For 6 films with (110) faces, the following table gives the ionisation energy and band gap as calculated with PBE in VASP.

| crystal | crystal structure | film | ionisation energy (eV) | band gap (eV) |
|---|---|---|---|---|
| SiGeSn2(110) | Imm2 | 12.4 Å, H-capped | 4.6 | 0.6 |
| SiGe(110) | zinc blende | 15.8 Å, H-capped | 4.5 | 0.9 |
| SiSn(110) | zinc blende | 10.7 Å, H-capped | 4.6 | 1.0 |
| SiC(110) | zinc blende | 7.8 Å, H-capped | 5.1 | 2.1 |
| SiS2(110) | I-42d | 7.6 Å | 6.8 | 2.4 |
| SnSiO4(110) | C222_1 | 15.8 Å | 8.3 | 2.5 |

A larger band gap mostly goes with a higher ionisation energy here, although the trend is not strict. Not all crystals follow this pattern. The band gap is larger for SiGe(110) (0.9 eV) than for SiGeSn2(110) (0.6 eV), whereas the ionisation energy of SiGe(110) (4.5 eV) is lower than that of SiGeSn2(110) (4.6 eV).